### Density, volume per atom and maximum atomic spin moment of crystals that contain tin from calculation

Calculated density, volume per atom and maximum atomic spin moment of 8 crystals that contain tin are collected in the table. All values were obtained with r2SCAN+D3(BJ) in VASP 6.6.1.

\begin{tabular}{lrrrr}
\hline
crystal & structure & density (g/cm³) & volume per atom (Å³) & max. spin moment of an atom (μB) \\
\hline
ErAuSn & half-Heusler & 10.95 & 24.4 & 2.8 \\
CuSnO3 & Pmma & 6.62 & 11.6 & 0.7 \\
VSn3Se8 & P-3m1 & 5.85 & 24.6 & 1.5 \\
VSnSe4 & P2/m & 5.77 & 23.3 & 1.5 \\
V3SnSe8 & P-3m1 & 5.72 & 21.9 & 1.4 \\
VSnSe2S2 & P3m1 & 4.93 & 22.0 & 1.4 \\
VSnSe2S2 & Pm & 4.92 & 22.0 & 1.3 \\
CuSnH12N2O6 & P-1 & 3.21 & 7.5 & 0.6 \\
\hline
\end{tabular}

ErAuSn has the largest maximum atomic spin moment in the table, and CuSnH12N2O6 has the smallest maximum atomic spin moment. The volume per atom mostly increases together with the maximum atomic spin moment. V3SnSe8 departs from this trend. Its maximum atomic spin moment is larger than that of VSnSe2S2 (Pm) (1.4 μB against 1.3 μB), yet its volume per atom is smaller (21.9 Å³ against 22.0 Å³).